# Table of transverse speed of sound, elastic constant C13 and elastic constant C44 for crystals that contain tin

Below are the transverse speed of sound, elastic constant C13 and elastic constant C44 of 13 crystals that contain tin. All values were calculated with PBEsol, using VASP 6.6.1.

```
crystal     structure  transverse speed of sound (km/s)  C13 (GPa)  C44 (GPa)
CaCu2SnSe4      I-42m                               1.4         49          9
CsSnI2Br       P4/mmm                               1.4          6          5
BaSn2           P-3m1                               1.8         25         30
GeSn3S4           R3m                               1.9         41         36
MgHgSn2As4        I-4                               2.0         43         30
MgSnSe3           R-3                               2.0         39         18
SiSn3           P-4m2                               2.3         36         33
CdSnS2         P4/mmm                               2.3         32         22
Sn3SeS2         P-3m1                               2.4         46         52
Cu2ZnSnS4       I-42m                               2.5         67         42
Sr2NbSnO6      P4/mmm                               3.7         55         65
GeSn3O8           R-3                               3.9        120         96
SrTi2SnO6      P4/mmm                               4.3        116        100
```

A higher transverse speed of sound generally goes with a higher elastic constant C44. Compare CdSnS2 with GeSn3S4: the transverse speed of sound is 2.3 km/s and 1.9 km/s, so CdSnS2 has the higher transverse speed of sound. The elastic constant C44 of CdSnS2 (22 GPa) is nevertheless lower than that of GeSn3S4 (36 GPa). The 3 crystals that contain oxygen have a mean transverse speed of sound of 4.0 km/s. The others have a mean of 2.0 km/s.